## Films with (100) faces that contain oxygen and their computed surface energy and band gap

We computed surface energy and band gap with r2SCAN in GPAW for 14 films with (100) faces that contain oxygen, and the table gives the results.

```
crystal        crystal structure    film  surface energy (J/m²)  band gap (eV)
Mg2Ge3O8(100)               C2/m   9.7 Å                   0.93            4.0
TiWO4(100)                Pmn2_1   7.1 Å                   1.54            0.0
SiO2(100)                 rutile  10.5 Å                   1.31            5.7
Al2O3(100)                  C2/m  11.5 Å                   0.78            5.3
IrRuO4(100)              P-42_1m   6.7 Å                   2.13            0.0
HfNbO4(100)              P-42_1m   7.2 Å                   1.16            0.0
TiO2(100)                 rutile   4.6 Å                   0.88            3.7
TiNbO4(100)                 Cmmm  13.2 Å                   0.76            0.0
Ca4Bi2O(100)              I4/mmm  11.8 Å                   0.96            0.0
Sr2MgWO6(100)               I4/m  11.1 Å                   1.49            2.2
MgSb2O6(100)            P4_2/mnm   9.5 Å                   1.49            2.4
NbVO4(100)               P-42_1m   9.4 Å                   1.04            0.6
GeO2(100)                 rutile   8.9 Å                   1.23            2.9
SbO2(100)                   C2/c   8.7 Å                   1.28            0.0
```

At one end of the surface energy range we find IrRuO4(100) with 2.13 J/m², and at the other end TiNbO4(100) with 0.76 J/m². The band gap and the surface energy appear to vary independently across this table.